Listed below are 12 crystals of two elements with their Fermi velocity and density of states near the Fermi level, calculated in GPAW at the r2SCAN level. The structures used here come from a prior relaxation with PBEsol. The mean atomic mass requires no calculation. It is fixed by the formula.

| crystal | mean Fermi velocity (×10⁵ m/s) | DOS within 0.2 eV of the Fermi level (states/eV per atom) | mean atomic mass (u) |
|---|---|---|---|
| Ta2Nb (P-3m1) | 4.12 | 1.232 | 152 |
| HfV (WC type) | 2.50 | 1.147 | 115 |
| TiRu (P4/nmm) | 3.54 | 0.777 | 74 |
| TiAl (P-3m1) | 4.05 | 0.693 | 37 |
| AlRh (P3m1) | 4.92 | 0.658 | 65 |
| AlW (Imma) | 5.54 | 0.530 | 105 |
| W2Mo (I4/mmm) | 7.86 | 0.459 | 155 |
| ScGe (Cmcm) | 4.78 | 0.459 | 59 |
| NbPd3 (I4/mmm) | 4.84 | 0.443 | 103 |
| LiCd (Fd-3m) | 11.03 | 0.307 | 60 |
| MgAg (CsCl type) | 13.29 | 0.266 | 66 |
| AgAu (R-3m) | 14.31 | 0.255 | 152 |

In the table, the Fermi velocity of AgAu (14.31 ×10⁵ m/s) is the highest, and that of HfV (2.50 ×10⁵ m/s) the lowest. Across the table, the density of states near the Fermi level mostly decreases as the Fermi velocity increases. The tendency does not hold for Ta2Nb compared with TiRu. Although the Fermi velocity of Ta2Nb is higher, at 4.12 ×10⁵ m/s against 3.54 ×10⁵ m/s, its density of states near the Fermi level of 1.232 states/eV per atom is higher than the 0.777 states/eV per atom of TiRu.